Calculated formation energy, density and volume per atom of crystals that contain nitrogen

The values below are calculated with PBE+SOC in SIESTA 5.4.2 and cover the formation energy, density and volume per atom of 6 crystals that contain nitrogen. We take the mean atomic mass from the formula, so it does not depend on the calculations.

```
crystal,structure,formation energy (eV/atom),mean atomic mass (u),density (g/cm³),volume per atom (Å³)
InN,zinc blende,-0.02,64,6.494,16.5
InN,NiAs type,0.33,64,7.776,13.8
HfN,rock salt,-1.94,96,13.619,11.7
BaSrNF,R3m,-2.04,64,4.974,21.5
InN,wurtzite,-0.03,64,6.492,16.5
ZrN,rock salt,-1.99,53,7.158,12.2
```

The density ranges from 4.974 g/cm³ for BaSrNF to 13.619 g/cm³ for HfN. The volume per atom mostly decreases as the density increases: a higher density usually comes with a smaller volume per atom. The tendency does not hold for InN (NiAs type) and ZrN. With a density of 7.776 g/cm³, InN (NiAs type) exceeds ZrN (7.158 g/cm³) in this respect, but its volume per atom of 13.8 Å³ is larger than that of ZrN, which is 12.2 Å³. ZrN has the smaller volume per atom, yet InN (NiAs type) is denser. This follows from the mean atomic masses, 64 u for InN (NiAs type) and 53 u for ZrN: dividing mass by volume per atom gives the higher density for InN (NiAs type).